The table lists the refractive index and Young's modulus of 12 crystals that contain scandium. All values were calculated with LDA in VASP.

```
crystal            long-wavelength refractive index  Young's modulus (GPa)
LaScO3 (P-6m2)                                 2.01                    109
ScAlO3 (R-3)                                   2.04                    273
Sc2AlGaO6 (P-6m2)                              2.07                    258
ScTaSi2O8 (I-4m2)                              2.09                    299
ScZnInO4 (R3m)                                 2.14                    151
ScInO3 (R3c)                                   2.18                    195
ScInN2 (P3m1)                                  2.61                    129
Sc2Al3GaN6 (P3m1)                              2.74                    413
ScAlInN3 (P3m1)                                2.84                    337
Sc2AlInN4 (P2/m)                               2.90                    343
ScInN2 (Pmmn)                                  3.02                    304
ScInN2 (C2/m)                                  3.07                    302
```

The largest value of the refractive index is 3.07, for ScInN2 (C2/m). The smallest is 2.01, for LaScO3. Crystals with a higher Young's modulus mostly have a higher refractive index. ScAlO3 is an exception. Its Young's modulus is higher than that of ScInN2 (P3m1) (273 GPa against 129 GPa). But its refractive index is lower: 2.04 against 2.61. The mean refractive index is 2.09 for the crystals that contain oxygen. There are 6 of them. The mean for all other crystals is 2.86.

Some of these crystals exist only on paper. Calculations of this kind do not show which ones can be made.